## Bulk modulus and volume per atom of crystals that contain sulfur

Here we look at 7 crystals that contain sulfur. For each of them the table gives the bulk modulus and volume per atom, calculated with PET-OMAD-S+D3(BJ) in UPET.

| crystal | structure | bulk modulus (GPa) | volume per atom (Å³) |
|---|---|---|---|
| Zn6SeS5 | P-4m2 | 79 | 19.1 |
| MgBeHgS3 | P3m1 | 68 | 19.8 |
| Al2SeS | R3m | 38 | 21.8 |
| CdS | zinc blende | 65 | 24.0 |
| Cd4Se3S | P-43m | 58 | 26.4 |
| Mg5Te2Se2S | Imm2 | 46 | 27.0 |
| K2BaS2 | P-3m1 | 31 | 30.2 |

Crystals with a larger volume per atom tend to have a lower bulk modulus. An exception is Cd4Se3S. Its volume per atom (26.4 Å³) is larger than that of Al2SeS (21.8 Å³), while its bulk modulus (58 GPa) is higher than that of Al2SeS (38 GPa). The volume per atom of K2BaS2, 30.2 Å³, is the largest in the table, while that of Zn6SeS5, 19.1 Å³, is the smallest.